Films that contain antimony and their mean nearest-neighbour distance, band gap, electron affinity and surface energy

The table lists 8 films that contain antimony. For each, it gives the mean nearest-neighbour distance, band gap, electron affinity and surface energy. All values were calculated with r2SCAN+D3(BJ) in the unnamed code.

<table>
<tr><th>crystal</th><th>crystal structure</th><th>film</th><th>mean nearest-neighbour distance (Å)</th><th>band gap (eV)</th><th>electron affinity (eV)</th><th>surface energy (J/m²)</th></tr>
<tr><td>LiSbO3(11-20)</td><td>R-3</td><td>5.2 Å</td><td>1.9311</td><td>2.61</td><td>4.7</td><td>1.3</td></tr>
<tr><td>LaSbO4(001)</td><td>Pbcn</td><td>7.7 Å</td><td>2.0016</td><td>2.84</td><td>3.7</td><td>1.4</td></tr>
<tr><td>Al2SbP(11-20)</td><td>R3m</td><td>14.4 Å</td><td>2.4239</td><td>0.65</td><td>4.4</td><td>0.8</td></tr>
<tr><td>Ga3Sb2P(010)</td><td>Imm2</td><td>18.7 Å</td><td>2.4507</td><td>0.53</td><td>4.2</td><td>0.7</td></tr>
<tr><td>In6SbAs2P3(10-10)</td><td>P31m</td><td>19.5 Å</td><td>2.5753</td><td>0.90</td><td>4.1</td><td>0.6</td></tr>
<tr><td>GaHgSbTe(11-20)</td><td>R3m</td><td>4.4 Å</td><td>2.6372</td><td>1.41</td><td>3.8</td><td>0.4</td></tr>
<tr><td>Li9Bi2Sb(001)</td><td>Immm</td><td>7.0 Å</td><td>2.7186</td><td>0.81</td><td>3.4</td><td>0.8</td></tr>
<tr><td>SrCaSbI(110)</td><td>P4/mmm</td><td>13.2 Å</td><td>3.1840</td><td>0.71</td><td>3.0</td><td>0.4</td></tr>
</table>

There is an inverse trend here. Where the surface energy is higher, the mean nearest-neighbour distance is mostly smaller. An exception is Li9Bi2Sb(001) compared with In6SbAs2P3(10-10). Its surface energy is higher: 0.8 J/m² versus 0.6 J/m². Its mean nearest-neighbour distance is larger: 2.7186 Å versus 2.5753 Å.